Results for crystals of space group I4/mcm: effective electron mass and mean nearest-neighbour distance

Each of the 8 crystals of space group I4/mcm in the table has been treated with WC in SIESTA 5.4.2, and the effective electron mass and mean nearest-neighbour distance given there are the results of these calculations.

| crystal | electron mass (mₑ) | mean nearest-neighbour distance (Å) |
|---|---|---|
| KInS2 | 0.3 | 2.716 |
| ScAlO3 | 1.2 | 1.913 |
| InTlS2 | 0.4 | 2.720 |
| LaLuO3 | 0.9 | 2.217 |
| CsInS2 | 0.3 | 2.762 |
| RbInS2 | 0.3 | 2.740 |
| LuScO3 | 1.4 | 2.141 |
| LuYO3 | 1.1 | 2.176 |

Crystals with a larger mean nearest-neighbour distance tend to have a smaller effective electron mass. The tendency is not without exceptions. Thus InTlS2 has a larger mean nearest-neighbour distance than KInS2 (2.720 Å against 2.716 Å), yet its effective electron mass is larger: 0.4 mₑ compared with 0.3 mₑ. The mean nearest-neighbour distance ranges from 1.913 Å for ScAlO3 to 2.762 Å for CsInS2.